### Table of density of states near the Fermi level and Fermi velocity for crystals with the hcp structure

For 10 crystals with the hcp structure, we calculated the density of states near the Fermi level and Fermi velocity with r2SCAN, using Quantum ESPRESSO. The results are collected in the table below. All structures were taken from an earlier relaxation with PBEsol.

```
crystal	DOS within 0.2 eV of the Fermi level (states/eV per atom)	mean Fermi velocity (×10⁵ m/s)
K	0.688	8.57
Al	0.392	15.29
Sc	1.808	2.53
Mo	1.170	5.46
Y	1.790	2.87
Re	0.726	5.22
Ti	0.836	3.34
Tc	0.910	5.33
Au	0.288	13.66
La	1.550	4.24
```

Crystals with a higher density of states near the Fermi level mostly show a lower Fermi velocity, although not every pair need follow this. The trend does not hold for Mo and Re. Although the density of states near the Fermi level of Mo is higher (1.170 states/eV per atom versus 0.726 states/eV per atom), its Fermi velocity (5.46 ×10⁵ m/s) is higher than that of Re (5.22 ×10⁵ m/s). The density of states near the Fermi level is highest for Sc (1.808 states/eV per atom) and lowest for Au (0.288 states/eV per atom).